The table lists the lattice parameter a, elastic constant C12, density and Poisson's ratio of 8 crystals of space group Fm-3m that contain fluorine, all calculated with CHGNet 0.3.0 in the chgnet package.

\begin{tabular}{lrrrr}
\hline
crystal & a (Å) & C12 (GPa) & density (g/cm³) & Poisson's ratio \\
\hline
Cs2AuPtF6 & 9.240 & 41.0 & 6.5 & 0.476 \\
Cs2NiF6 & 9.040 & 14.8 & 3.9 & 0.402 \\
K2NaInF6 & 8.728 & 19.7 & 3.3 & 0.302 \\
K2NaScF6 & 8.605 & 22.7 & 2.7 & 0.308 \\
K2NaRhF6 & 8.509 & 25.3 & 3.4 & 0.344 \\
K2NaAlF6 & 8.252 & 27.3 & 2.9 & 0.266 \\
K2NiF6 & 8.210 & 16.2 & 3.0 & 0.305 \\
Na2NiF6 & 7.629 & 29.3 & 3.3 & 0.344 \\
\hline
\end{tabular}

In this table, the Poisson's ratio and the elastic constant C12 show no clear relation to each other. The mean elastic constant C12 is 20.1 GPa for the 3 crystals that contain nickel and 27.2 GPa for those that do not. The highest elastic constant C12 belongs to Cs2AuPtF6 (41.0 GPa) and the lowest to Cs2NiF6 (14.8 GPa).